Point defects in crystals that contain indium: defect formation energy and maximum gap near the Fermi level

The table lists defect formation energy and maximum gap near the Fermi level for 14 point defects in crystals that contain indium, calculated with PBE in VASP.

```
crystal,crystal structure,defect,defect formation energy (eV),max. gap near the Fermi level (eV)
ScInCu2O4,P-3m1,"Sc-on-In antisite, −1% biaxial strain in the (0001) plane, cell of 32 atoms",-4.79,1.02
Al2GaInN4,Pm,"Al-on-In antisite, cell of 32 atoms",-3.52,1.69
ScAl2InN4,P2/m,"Al-on-In antisite, cell of 32 atoms",-3.05,1.89
Ga4InP5,Imm2,"In-on-Ga antisite (site 2 of 2), cell of 30 atoms",0.50,1.21
Al3InSb2P2,Cm,"In-on-Al antisite (site 1 of 3), cell of 32 atoms",0.53,0.77
AlInS3,R3c,"H interstitial, cell of 31 atoms",1.39,1.47
Ga5InN6,Pm,"In-on-Ga antisite (site 3 of 5), cell of 24 atoms",1.42,0.83
Sc4InN5,Immm,"N vacancy (site 2 of 3), cell of 29 atoms",2.20,0.47
ScInN2,R-3m,"N vacancy, +2% biaxial strain in the (0001) plane, cell of 27 atoms",2.46,1.39
In2Si2O7,C2/m,"O vacancy (site 1 of 3), cell of 32 atoms",4.75,2.33
Al3InO6,R3,"In vacancy, cell of 39 atoms",7.22,3.40
ScZnInO4,Imma,"In vacancy, cell of 27 atoms",7.42,2.19
InAlN2,P3m1,"Al vacancy, cell of 35 atoms",8.16,0.56
ZnAlInO4,R3m,"Al vacancy, cell of 48 atoms",10.51,1.74
```

Sorting the entries by maximum gap near the Fermi level does not bring the defect formation energy into any clear order. The maximum gap near the Fermi level is largest for the In vacancy in Al3InO6 (3.40 eV) and smallest for the N vacancy in Sc4InN5 (0.47 eV). The defects considered carry no charge. Atoms added or removed are exchanged with the pure elements.